## Listing of density, formation energy and volume per atom for crystals of space group P6_3/mmc that contain gold

We calculate density, formation energy and volume per atom for 15 crystals of space group P6_3/mmc that contain gold with PET-OMAD-S, using UPET, and list them below. The mean atomic mass is not a calculated result. It follows from the formula.

```
crystal,density (g/cm³),mean atomic mass (u),formation energy (eV/atom),volume per atom (Å³)
K5AuP2,2.981,56.8,-0.376,31.636
K5AuAs2,3.349,67.8,-0.421,33.610
Cs3AuTe,3.957,144.7,-0.419,60.703
Cs3AuSe,4.252,134.9,-0.521,52.694
Cs3AuS,4.287,125.6,-0.553,48.626
Mg3Au,5.646,67.5,-0.395,19.844
KAuTe,6.545,121.2,-0.601,30.757
NaAuTe,7.349,115.9,-0.461,26.178
BaAuAs,8.491,136.4,-0.909,26.677
MgGaAu2,11.380,122.0,-0.445,17.800
Ag3Au,12.947,130.1,-0.032,16.691
Au2Sn,14.483,170.9,-0.045,19.593
Au2Ge,14.724,155.5,0.071,17.539
Au2Bi,15.940,201.0,0.079,20.937
AgAu2,16.237,167.3,0.048,17.107
```

- At the top in volume per atom stands Cs3AuTe with 60.703 Å³, at the bottom Ag3Au with 16.691 Å³.
- As a rule, where the volume per atom is larger, the density is lower.
- Compare Cs3AuSe with K5AuP2: the volume per atom of Cs3AuSe is larger at 52.694 Å³ (against 31.636 Å³), but its density of 4.252 g/cm³ is higher than the 2.981 g/cm³ of K5AuP2.
- Heavier atoms make Cs3AuSe the denser of the two. Its mean atomic mass is 134.9 u, compared with 56.8 u for K5AuP2. This more than makes up for its larger volume per atom, since density is mean atomic mass over volume per atom.
- Of the crystals listed, 3 contain caesium. Their mean volume per atom is 54.008 Å³, that of the others 23.197 Å³.
- Going down the group, each step increases the volume per atom: Cs3AuS 48.626 Å³, Cs3AuSe 52.694 Å³, Cs3AuTe 60.703 Å³.